Table of density and volume per atom for crystals that contain silicon

PET-OMat-S calculations in UPET give the density and volume per atom shown below for 12 crystals that contain silicon. The mean atomic mass is not a calculated result but follows from the formula.

```json
[
  {"crystal": "TiSiO4 (I4_1md)", "mean atomic mass (u)": 23, "density (g/cm³)": 4.15, "volume per atom (Å³)": 9.34},
  {"crystal": "NiMoSi4 (R-3m)", "mean atomic mass (u)": 44, "density (g/cm³)": 5.07, "volume per atom (Å³)": 14.58},
  {"crystal": "WSi (WC type)", "mean atomic mass (u)": 106, "density (g/cm³)": 11.81, "volume per atom (Å³)": 14.90},
  {"crystal": "TiTaSi2 (Cmmm)", "mean atomic mass (u)": 71, "density (g/cm³)": 7.67, "volume per atom (Å³)": 15.42},
  {"crystal": "Li4Ga4Si3Ge (P-43m)", "mean atomic mass (u)": 39, "density (g/cm³)": 3.74, "volume per atom (Å³)": 17.17},
  {"crystal": "AgSi2 (I4/mcm)", "mean atomic mass (u)": 55, "density (g/cm³)": 5.20, "volume per atom (Å³)": 17.47},
  {"crystal": "Si7GeSn2C2 (Cm)", "mean atomic mass (u)": 44, "density (g/cm³)": 3.91, "volume per atom (Å³)": 18.76},
  {"crystal": "SiSn2C (Pmn2_1)", "mean atomic mass (u)": 69, "density (g/cm³)": 5.95, "volume per atom (Å³)": 19.36},
  {"crystal": "Si9Ge (Imm2)", "mean atomic mass (u)": 33, "density (g/cm³)": 2.61, "volume per atom (Å³)": 20.69},
  {"crystal": "Si3Ge (Imm2)", "mean atomic mass (u)": 39, "density (g/cm³)": 3.08, "volume per atom (Å³)": 21.15},
  {"crystal": "Si2Pb (I4/mmm)", "mean atomic mass (u)": 88, "density (g/cm³)": 6.87, "volume per atom (Å³)": 21.22},
  {"crystal": "Si5GeSn4 (Cm)", "mean atomic mass (u)": 69, "density (g/cm³)": 4.34, "volume per atom (Å³)": 26.33}
]
```

Broadly, a crystal with a higher density also has a higher mean atomic mass. Compared with Si3Ge, TiSiO4 has a higher density (4.15 g/cm³, 3.08 g/cm³) and still a lower mean atomic mass (23 u, 39 u). Si3Ge has the heavier atoms, yet it is less dense than TiSiO4. This is because each atom takes up more room (21.15 Å³ against 9.34 Å³). Mean density: 3.54 g/cm³ for the 5 crystals that contain germanium, 6.67 g/cm³ for the others. Of all entries, WSi has the highest density, at 11.81 g/cm³, and Si9Ge the lowest, at 2.61 g/cm³.